For 11 crystals of space group Fm-3m we calculated the Debye temperature, elastic constant C12 and longitudinal speed of sound with PET-OMat-S in UPET 0.3.1, and the table collects the results. Keep in mind that the mean atomic mass comes from the formula, not from the calculations.

| crystal | elastic Debye temperature (K) | mean atomic mass (u) | C12 (GPa) | longitudinal speed of sound (km/s) |
|---|---|---|---|---|
| Rb2SiF6 | 194 | 35 | 13.3 | 2.94 |
| NiCu7 | 367 | 63 | 133.1 | 5.02 |
| Sr2FeOsO6 | 481 | 52 | 92.1 | 6.04 |
| CoNi7 | 488 | 59 | 155.8 | 5.96 |
| NiAu7 | 121 | 180 | 136.9 | 3.04 |
| AgAu7 | 100 | 186 | 123.6 | 2.86 |
| Ir7W | 414 | 191 | 242.7 | 5.33 |
| Cr3Si | 542 | 46 | 121.0 | 6.56 |
| Sr2VSbO6 | 479 | 44 | 120.3 | 6.48 |
| Ni7Sb | 390 | 67 | 150.0 | 5.33 |
| La2MnFeO6 | 411 | 48 | 95.8 | 5.27 |

Roughly speaking, the crystals that have the higher Debye temperature are also the ones with the higher longitudinal speed of sound, though there are exceptions. CoNi7 and Sr2VSbO6 go against the trend. CoNi7 has the higher Debye temperature of the two (488 K versus 479 K), but its longitudinal speed of sound of 5.96 km/s is lower than the 6.48 km/s we get for Sr2VSbO6.